## Computed values of formation energy and density of states near the Fermi level for crystals that contain titanium

The table below lists the formation energy and density of states near the Fermi level of 12 crystals that contain titanium, as calculated with r2SCAN in the unnamed code.

| crystal | formation energy (eV/atom) | DOS within 0.2 eV of the Fermi level (states/eV per atom) |
|---|---|---|
| Sr2TiTaO6 (P4/mmm) | -3.33 | 0.22 |
| ZrTi3N4 (P-6m2) | -1.79 | 0.33 |
| HfTi2TaN4 (I-4m2) | -1.70 | 0.42 |
| Ti4BN3 (Pm-3m) | -1.64 | 0.34 |
| Hf4TiC2N3 (R3m) | -1.61 | 0.24 |
| TiSe (Pnma) | -1.27 | 0.53 |
| Ti2AlRu3 (P4/mmm) | -0.85 | 0.41 |
| HfTiC (R3m) | -0.76 | 0.61 |
| TiMoC2 (P3m1) | -0.20 | 0.49 |
| TiNbCu (P4/nmm) | -0.08 | 0.87 |
| TiMoSiC3 (P3m1) | 0.02 | 0.40 |
| Ti2Ni (antifluorite) | 0.07 | 1.58 |

The formation energy ranges from -3.33 eV/atom for Sr2TiTaO6 to 0.07 eV/atom for Ti2Ni. If the crystals are compared pairwise, the one with the higher density of states near the Fermi level mostly also has the higher formation energy.

The trend does not hold for TiSe and TiMoSiC3: although TiSe has the higher density of states near the Fermi level of the two (0.53 states/eV per atom against 0.40 states/eV per atom), its formation energy of -1.27 eV/atom is lower than the 0.02 eV/atom of TiMoSiC3. A mean formation energy of -1.69 eV/atom is obtained for the 4 crystals that contain nitrogen, and one of -0.80 eV/atom for the rest.